**Density of states near the Fermi level and Fermi velocity in crystals that contain manganese**

The table lists the density of states near the Fermi level and Fermi velocity of 14 crystals that contain manganese, calculated with r2SCAN in VASP 6.6.1. All structures were taken from an earlier relaxation with PBEsol. The mean atomic mass needs no calculation, since it follows from each formula.

```
crystal   structure  DOS within 0.2 eV of the Fermi level (states/eV per atom)  mean atomic mass (u)  mean Fermi velocity (×10⁵ m/s)
Mn2FePt        Pmmm                                                      0.880                  90.2                            2.94
MnNi2Sb     Heusler                                                      0.476                  73.5                            5.02
Mn2PI          R-3m                                                      0.521                  66.9                            3.33
MnFeCoGe      F-43m                                                      0.524                  60.6                            1.83
MnCoNi2        C2/m                                                      0.861                  57.8                            3.04
MnCo2     CdI2 type                                                      1.485                  57.6                            2.98
MnFeNi2       I-4m2                                                      0.428                  57.0                            4.69
MnFe3          P2/m                                                      0.657                  55.6                            3.41
MnFe3          Cmmm                                                      0.646                  55.6                            3.71
MnFe2        I4/mmm                                                      1.163                  55.5                            2.87
Mn2SeO         R-3m                                                      0.445                  51.2                            3.79
MnFe2Si     Heusler                                                      0.907                  48.7                            1.54
VMnP2         P-3m1                                                      0.500                  42.0                            3.07
MnB            Cmcm                                                      0.296                  32.9                            3.46
```

MnCo2 has the highest density of states near the Fermi level in the table (1.485 states/eV per atom), and MnB has the lowest density of states near the Fermi level (0.296 states/eV per atom). Crystals with higher Fermi velocities mostly have lower densities of states near the Fermi level. MnNi2Sb and MnB go against this. MnNi2Sb has the higher Fermi velocity (5.02 ×10⁵ m/s against 3.46 ×10⁵ m/s), yet its density of states near the Fermi level, 0.476 states/eV per atom, is higher than that of MnB, 0.296 states/eV per atom. A further case is MnCoNi2 against MnFeCoGe. Although MnCoNi2 has the higher Fermi velocity (3.04 ×10⁵ m/s versus 1.83 ×10⁵ m/s), its density of states near the Fermi level is higher, at 0.861 states/eV per atom compared with 0.524 states/eV per atom for MnFeCoGe. Mn2FePt and MnCo2 have nearly the same Fermi velocity (2.94 ×10⁵ m/s and 2.98 ×10⁵ m/s) but clearly different densities of states near the Fermi level (0.880 states/eV per atom and 1.485 states/eV per atom). Splitting the table by whether the crystals contain cobalt gives a mean density of states near the Fermi level of 0.957 states/eV per atom for those 3 and 0.629 states/eV per atom for the others.